Each of the 8 crystals that contain zinc in the table has its formation energy, Young's modulus and bulk modulus listed, as calculated with SevenNet-l3i5 in SevenNet 0.13.0.

| crystal | formation energy (eV/atom) | Young's modulus (GPa) | bulk modulus (GPa) |
|---|---|---|---|
| Zn3CdS2O2 (Amm2) | -0.9760 | 58.10 | 72 |
| MgZn2Cd3O6 (Cm) | -1.3988 | 74.35 | 105 |
| ZnCdH4 (Cmmm) | 0.2874 | 56.18 | 54 |
| Zn4TeSe2S (P-42m) | -0.6543 | 54.37 | 56 |
| ZnCdO2 (R3m) | -1.1697 | 69.19 | 111 |
| Mn4ZnCdS8 (F-43m) | -0.5815 | 49.30 | 80 |
| Mg3Zn4CdO8 (Pm) | -1.8018 | 99.62 | 118 |
| KNaZn2F6 (Fm-3m) | -2.5415 | 85.12 | 73 |

There is a tendency for the Young's modulus to be lower in crystals whose formation energy is higher. The tendency does not hold for ZnCdH4 and Zn4TeSe2S. The formation energy of ZnCdH4 is higher, at 0.2874 eV/atom against -0.6543 eV/atom, but its Young's modulus is higher: 56.18 GPa against 54.37 GPa. The formation energy ranges from -2.5415 eV/atom for KNaZn2F6 up to 0.2874 eV/atom for ZnCdH4.